10 crystals that contain zirconium. Columns: effective electron mass, Debye temperature and shear modulus. Values calculated with PBE, run in GPAW.

| crystal | structure | electron mass (mₑ) | elastic Debye temperature (K) | shear modulus (GPa) |
|---|---|---|---|---|
| ZrGeO4 | Pmn2_1 | 0.376 | 637.8 | 103.63 |
| BaSrZr2O6 | Fm-3m | 0.504 | 544.9 | 92.67 |
| Zr3TiNi4Sn4 | P-43m | 0.608 | 383.6 | 72.11 |
| BaZrO3 | cubic perovskite | 0.500 | 524.7 | 93.86 |
| BaCaZr2O6 | Pmm2 | 0.670 | 471.0 | 62.08 |
| Ba2ZrHfO6 | P4/mmm | 0.516 | 496.1 | 97.32 |
| PbZrO3 | cubic perovskite | 0.276 | 429.4 | 78.84 |
| ZrTiPb2O6 | P4/mmm | 0.792 | 452.2 | 84.10 |
| ZrO2 | P4_2/nmc | 0.805 | 423.1 | 48.13 |
| BaSrZr2O6 | P4/mmm | 0.506 | 540.7 | 91.21 |

In most rows a higher shear modulus goes with a higher Debye temperature. Counterexample: shear modulus of Ba2ZrHfO6 is higher than that of BaSrZr2O6 (Fm-3m) (97.32 GPa, 92.67 GPa), yet the Debye temperature of Ba2ZrHfO6 is lower (496.1 K, 544.9 K). Range of shear modulus: from 48.13 GPa for ZrO2 to 103.63 GPa for ZrGeO4.